### Crystals that contain titanium: maximum zone-centre phonon frequency without LO shift, minimum optical phonon frequency and volume per atom

Each row is one of 8 crystals that contain titanium, with its calculated maximum zone-centre phonon frequency without LO shift, minimum optical phonon frequency and volume per atom. The method was vdW-DF-C09, and the program was SIESTA.

```
crystal                    max. phonon at Γ, no LO shift (cm⁻¹)  min. optical phonon at Γ (cm⁻¹)  volume per atom (Å³)
TiSe (NiAs type)                                         270.45                              175                 17.09
Ti3Au (Pm-3n)                                            311.21                              105                 16.04
TiO2 (Pbcn)                                              815.30                              153                 10.17
Ba2TiSnO6 (Fm-3m)                                        758.73                              128                 13.44
TiSe2 (CdI2 type)                                        308.00                              142                 20.95
SrTiO3 (cubic perovskite)                                544.51                              -29                 11.87
Ti2Ni (antifluorite)                                     261.17                              233                 15.97
HfTiPb2O6 (P4/mmm)                                       805.74                             -228                 13.08
```

Maximum zone-centre phonon frequency without LO shift and volume per atom run in opposite directions, as a rule. A higher maximum zone-centre phonon frequency without LO shift mostly comes with a smaller volume per atom. Exceptions exist. Take TiSe2: its maximum zone-centre phonon frequency without LO shift, 308.00 cm⁻¹, is higher than that of Ti2Ni, 261.17 cm⁻¹. Yet its volume per atom, 20.95 Å³, is larger than that of Ti2Ni, 15.97 Å³. Ti3Au and TiSe2 have nearly the same maximum zone-centre phonon frequency without LO shift, 311.21 cm⁻¹ and 308.00 cm⁻¹. Their volume per atom differs clearly, 16.04 Å³ against 20.95 Å³.

A minus sign on a frequency means the frequency is imaginary. The structure is then unstable in this form.